The following table summarizes the surface energy, work function and density of states near the Fermi level of 14 films with (010) faces, as calculated with VASP at the PBEsol level.

```
crystal          crystal structure    film  surface energy (J/m²)  work function (eV)  DOS within 0.2 eV of the Fermi level (states/eV per atom)
Ta2WMo(010)                   Immm   9.2 Å                    2.9               4.809                                                       0.77
Ta2W(010)                     Fmmm   9.2 Å                    2.8               4.901                                                       0.98
CoNiSi(010)                   Pnma   3.6 Å                    2.5               4.705                                                       1.43
NbWSi2Ge2(010)                  Cm   4.9 Å                    2.3               4.748                                                       0.55
TiAl(010)                     C2/m  13.2 Å                    2.0               3.512                                                       0.74
Zr2ZnAl2Ni(010)               C2/m   7.6 Å                    1.9               4.069                                                       0.91
Co2AsP(010)                 Pmn2_1  10.4 Å                    1.9               4.839                                                       0.71
Al2CuRh(010)                  C2/m   4.3 Å                    1.9               4.333                                                       0.74
ScTaPt2(010)                  Amm2   5.8 Å                    1.8               3.903                                                       0.51
Ta3Nb2C5(010)                 Immm   8.9 Å                    1.7               3.658                                                       0.32
NiPdGe2(010)                Pmn2_1  16.7 Å                    1.7               4.661                                                       0.41
NiGe(010)                     Pnma   3.5 Å                    1.5               4.914                                                       0.67
ZrGe2(010)                    Cmcm   7.4 Å                    1.4               4.120                                                       0.47
In2AuSb3(010)                 Imm2  20.9 Å                    0.5               4.729                                                       0.52
```

The lowest density of states near the Fermi level is obtained for Ta3Nb2C5(010), with 0.32 states/eV per atom, and the highest for CoNiSi(010), with 1.43 states/eV per atom. A higher density of states near the Fermi level is generally accompanied by a higher surface energy, although the trend is not strict. An exception is found for In2AuSb3(010) and Ta3Nb2C5(010). The density of states near the Fermi level of In2AuSb3(010) is higher (0.52 states/eV per atom against 0.32 states/eV per atom), yet its surface energy is lower (0.5 J/m² against 1.7 J/m²). The trend is not followed by Zr2ZnAl2Ni(010) and NbWSi2Ge2(010) either. With 0.91 states/eV per atom, Zr2ZnAl2Ni(010) has the higher density of states near the Fermi level of the two (compared with 0.55 states/eV per atom for NbWSi2Ge2(010)), but its surface energy of 1.9 J/m² is lower than that of NbWSi2Ge2(010), 2.3 J/m².